**Refractive indices at 589 nm with excitons for a set of crystals of three elements**

We calculate the refractive indices at 589 nm with excitons of 11 crystals of three elements. We use G0W0+BSE and run the calculations in VASP. The table below shows the results. The geometries are those relaxed with PBEsol, not with the method used for the values. No calculation gives the mean atomic mass. We take it from the formula.

```
crystal   structure  mean atomic mass (u)  refractive index at 589 nm, with excitons
TaCu3S4       P-43m                    62                                      2.754
Ca2MgSe3       Immm                    57                                      2.422
Ca2MgS3        Immm                    33                                      2.263
MgZnS2        P-4m2                    38                                      2.261
ScCrO3          R3c                    29                                      2.137
TiSi3O8        Cmmm                    22                                      1.999
LiGaO2         R-3m                    27                                      1.941
ZrSi3O8        Cmmm                    25                                      1.926
Si3SnO8        Cmmm                    28                                      1.842
Mg2GeO4      spinel                    26                                      1.720
Li3PO4       Pmn2_1                    14                                      1.606
```

The table shows a trend. The mean atomic mass is usually higher in crystals whose refractive index at 589 nm with excitons is higher. An exception is TiSi3O8 against Si3SnO8. Its refractive index at 589 nm with excitons is higher (1.999 against 1.842), yet its mean atomic mass is lower (22 u against 28 u).